# Calculated maximum shift of a host atom and maximum gap near the Fermi level for point defects in crystals that contain germanium

Below are maximum shift of a host atom and maximum gap near the Fermi level of 17 point defects in crystals that contain germanium. All values come from r2SCAN calculations in VASP 6.6.1.

| crystal | crystal structure | defect | max. shift of a host atom (Å) | max. gap near the Fermi level (eV) |
|---|---|---|---|---|
| ZnGeP2 | I-42d | Ge-on-Zn antisite, cell of 32 atoms | 0.03 | 0.78 |
| SiGe | Imm2 | Si-on-Ge antisite (next to 3 Ge and 1 Si), cell of 32 atoms | 0.04 | 0.69 |
| TlAgGeF6 | F-43m | Ge-on-Ag antisite, cell of 36 atoms | 0.08 | 3.38 |
| Ge3N4 | P31c | N vacancy (site 2 of 4), cell of 27 atoms | 0.09 | 1.52 |
| BaSrZrGeO6 | F-43m | Sr vacancy, cell of 39 atoms | 0.10 | 4.66 |
| SrAlGeH | P3m1 | Sr vacancy, cell of 35 atoms | 0.14 | 1.09 |
| Si3Ge4Sn3 | Cm | Sn-on-Ge antisite (next to 2 Ge, 1 Si and 1 Sn), cell of 30 atoms | 0.14 | 0.37 |
| Ge2SnTe2Se | P3m1 | Ge-on-Se antisite, cell of 24 atoms | 0.14 | 0.29 |
| Ge2TeSe | P3m1 | Ge vacancy (site 6 of 6), cell of 35 atoms | 0.19 | 0.63 |
| GeSnO4 | Cmmm | H interstitial, cell of 25 atoms | 0.24 | 1.88 |
| GeC7 | P-43m | Ge-on-C antisite (next to 3 C and 1 Ge), cell of 64 atoms | 0.25 | 1.89 |
| HfGeO4 | I4_1/a | O vacancy, cell of 23 atoms | 0.32 | 3.29 |
| SiGe2SnO8 | Imm2 | Ge vacancy (site 2 of 2), cell of 35 atoms | 0.34 | 1.77 |
| Ge4PbO9 | C2 | O vacancy (site 2 of 5), cell of 27 atoms | 0.39 | 2.77 |
| GeSn2Te2Se | P3m1 | Sn vacancy (next to 6 Te), cell of 23 atoms | 0.39 | 0.62 |
| GeSn3O8 | R-3 | O vacancy (next to 1 Ge and 2 Sn), cell of 23 atoms | 0.41 | 1.51 |
| Cd4SiGeO8 | P2/m | Si-on-Cd antisite (site 1 of 2), cell of 28 atoms | 0.51 | 1.15 |

In this set, the maximum shift of a host atom does not follow the maximum gap near the Fermi level in any clear way.